For 9 crystals that contain sodium I computed the volume per atom and band gap with r2SCAN in the unnamed code. The table gives the results. Only the mean atomic mass is not a calculated quantity here, since it follows from the formula.

```
crystal               volume per atom (Å³)  mean atomic mass (u)  band gap (eV)
K2Na3Br5 (I4/mmm)                   30.594                  54.7          4.803
NaLuO2 (R-3m)                       13.055                  57.5          4.417
NaLiI6O16 (P-4)                     15.532                  43.6          3.663
Na2PbO2 (P2_12_12_1)                16.664                  57.0          2.703
Na5AgTe3 (P-62m)                    32.953                  67.3          1.224
Na2PtC2 (P-3m1)                     18.079                  53.0          0.435
Na2Au2TeSe (P4mm)                   23.301                 107.7          0.000
NaPt4Sb2 (R-3m)                     19.984                 149.5          0.000
NaSc2AgTe4 (P4/mmm)                 26.660                  91.4          0.000
```

The 3 crystals that contain oxygen have a mean band gap of 3.594 eV, the others one of 1.077 eV. Most crystals with a higher mean atomic mass have a smaller band gap. Compared with Na2PtC2, NaLuO2 has a higher mean atomic mass (57.5 u against 53.0 u) and still a band gap that is larger (4.417 eV against 0.435 eV). K2Na3Br5 likewise does not follow the tendency when compared with NaLiI6O16. Its mean atomic mass is higher (54.7 u versus 43.6 u), but its band gap is larger (4.803 eV versus 3.663 eV).